Here we list 6 crystals of space group Amm2 together with their band gaps. The values are results of G0W0@HSE06 calculations that we run in VASP 6.6.1. A relaxation with HSE06 provides the crystal structures for these calculations. We take the mean atomic mass from the formula, not from the calculations. Calculations of this kind do not show whether all of these crystals can be made, and some of them exist only on paper.

| crystal | mean atomic mass (u) | band gap (eV) |
|---|---|---|
| Li8SnPbO8 | 28.3 | 4.7 |
| Al3BP4 | 27.0 | 1.9 |
| Al3InP4 | 40.0 | 2.3 |
| Li8SiSnO8 | 18.4 | 6.9 |
| Al3GaP4 | 34.3 | 2.6 |
| Li8ZrSnO8 | 21.9 | 6.3 |

The table shows a tendency for mean atomic mass to fall where band gap rises. One departure is seen for Al3GaP4, whose band gap of 2.6 eV is larger than the 1.9 eV of Al3BP4, while its mean atomic mass of 34.3 u is higher than the 27.0 u of Al3BP4.